Calculated density, volume per atom and minimum direct gap of crystals of space group R-3m

In the table below are the density, volume per atom and minimum direct gap of 9 crystals of space group R-3m. These values were not taken from elsewhere but calculated by us with WC in SIESTA. We list the mean atomic mass only for reference, since it follows from the chemical formula and not from the calculations.

```
crystal    density (g/cm³)  volume per atom (Å³)  mean atomic mass (u)  minimum direct gap (eV)
RbBiO2               7.342                  18.5                 81.61                    1.482
KBiO2                6.690                  17.4                 70.02                    1.594
RbYO2                5.104                  16.8                 51.59                    3.731
LaOF                 6.138                  15.7                 57.97                    4.260
NaBiO2               7.176                  15.3                 65.99                    1.442
LiBiO2               7.617                  13.5                 61.98                    1.292
Ba2MgB2O6            5.109                  12.3                 37.87                    4.756
CaMgO2               3.455                  11.6                 24.10                    4.257
MgSnN2               6.148                  11.5                 42.76                    1.751
```

On the whole, crystals with a higher density tend to have a smaller minimum direct gap, although the trend is not without exceptions. This tendency does not hold everywhere. LaOF has a higher density than RbYO2 (6.138 g/cm³ against 5.104 g/cm³), yet its minimum direct gap of 4.260 eV is larger than the 3.731 eV of RbYO2. With a density of 5.109 g/cm³ against 3.455 g/cm³ for CaMgO2, Ba2MgB2O6 too has the higher density of its pair, and yet its minimum direct gap, at 4.756 eV, is larger than the 4.257 eV found for CaMgO2. Among these crystals, Ba2MgB2O6 has the largest minimum direct gap, at 4.756 eV, while LiBiO2 has the smallest, at 1.292 eV.